The workflow computed volume per atom, bulk modulus and minimum direct gap for 9 crystals that contain hafnium. It used rev-vdW-DF2 as the method and CP2K as the program. The results are collected in the following table.

```
crystal                    volume per atom (Å³)  bulk modulus (GPa)  minimum direct gap (eV)
HfO2 (CdI2 type)                         13.512                78.2                     4.99
SrHfN2 (R-3m)                            14.282               159.3                     0.81
HfSiO4 (F-43m)                           23.032               107.8                     4.40
HfSnS4 (P3m1)                            22.887                37.2                     1.69
HfSeS (P-3m1)                            23.582                37.4                     0.95
HfSnSe4 (P-3m1)                          26.297                33.4                     0.95
SrHfO3 (cubic perovskite)                13.877               167.7                     4.20
HfPtSe2S2 (P2/m)                         22.011                38.6                     0.69
HfSnS4 (P-3m1)                           22.628                40.1                     1.60
```

The bulk modulus ranges from 33.4 GPa for HfSnSe4 to 167.7 GPa for SrHfO3. In this table, a higher bulk modulus tends to go with a smaller volume per atom. The tendency has exceptions. The tendency does not hold for every pair. For HfSiO4, the bulk modulus is higher than for HfPtSe2S2 (107.8 GPa and 38.6 GPa), but the volume per atom is larger (23.032 Å³ and 22.011 Å³). Of the crystals in the table, 4 contain sulfur. Their mean bulk modulus is 38.3 GPa. For the rest the mean is 109.3 GPa.